The values of mean nearest-neighbour distance and density shown here for 11 crystals that contain silicon come from r2SCAN calculations carried out in VASP. The mean atomic mass depends only on the formula, so it is not an outcome of the calculations.

| crystal | mean nearest-neighbour distance (Å) | mean atomic mass (u) | density (g/cm³) |
|---|---|---|---|
| Zr2HfTiSi4 (P2_1) | 2.552 | 65.14 | 6.4 |
| LiSiBO4 (I-4) | 1.571 | 15.69 | 2.8 |
| TiSi2GeO8 (Imm2) | 1.790 | 25.39 | 4.8 |
| Hf3NbSi8 (C222) | 2.595 | 71.09 | 7.6 |
| Si8Ge3C (Cm) | 2.222 | 37.88 | 3.2 |
| LaCoSi2 (Cmcm) | 2.501 | 63.50 | 5.9 |
| Hf2SiGe (Pmc2_1) | 2.619 | 114.42 | 10.9 |
| TaCr3Si4 (R3) | 2.343 | 56.16 | 7.2 |
| ZrSi2GeO8 (P3) | 1.653 | 29.00 | 2.6 |
| Zr2TiWSi4 (Pmm2) | 2.581 | 65.81 | 6.6 |
| Ag2SiSn (Pmn2_1) | 2.678 | 90.63 | 7.5 |

Crystals with a larger mean nearest-neighbour distance mostly show a higher mean atomic mass as well, with some exceptions. Comparing TiSi2GeO8 and ZrSi2GeO8 shows an exception. The mean nearest-neighbour distance is larger for TiSi2GeO8 (1.790 Å) than for ZrSi2GeO8 (1.653 Å). The mean atomic mass, however, is lower for TiSi2GeO8 (25.39 u) than for ZrSi2GeO8 (29.00 u). The mean nearest-neighbour distance is largest for Ag2SiSn and smallest for LiSiBO4, at 2.678 Å and 1.571 Å respectively. Whether all of these crystals can be made is not something these calculations show. Some of them have only ever been modelled.